**Computed degree of spin polarisation near the Fermi level and mean nearest-neighbour distance for crystals of three elements**

Here we collect degree of spin polarisation near the Fermi level and mean nearest-neighbour distance of 16 crystals of three elements, each value calculated with PBEsol using VASP 6.6.1.

| crystal | degree of spin polarisation (%) | mean nearest-neighbour distance (Å) |
|---|---|---|
| CdCo3O4 (Pm) | 72 | 1.9494 |
| Zn3CuO4 (P3m1) | 36 | 1.9566 |
| NiAgO2 (P6_3/mmc) | 62 | 1.9691 |
| CrSbO3 (P4mm) | 87 | 1.9742 |
| LiNiO2 (R-3m) | 100 | 1.9845 |
| TiNbO4 (I-4m2) | 66 | 1.9877 |
| MnCrF4 (Cmmm) | 100 | 2.0230 |
| CaIrO3 (Cmcm) | 7 | 2.0677 |
| ZnFeO2 (P4/mmm) | 96 | 2.1139 |
| CoCu4Ru (P4/mmm) | 70 | 2.3998 |
| MnFe2Co (P4/mmm) | 8 | 2.4105 |
| MnFeNi2 (P4/mmm) | 46 | 2.4602 |
| Fe2CoPt (Pmmm) | 55 | 2.4958 |
| DyAuSn (P6_3mc) | 91 | 2.8498 |
| SmAuSn (P6_3mc) | 87 | 2.8978 |
| CaHoPd2 (Heusler) | 84 | 2.9972 |

We find no clear link between the degree of spin polarisation near the Fermi level and the mean nearest-neighbour distance for these crystals.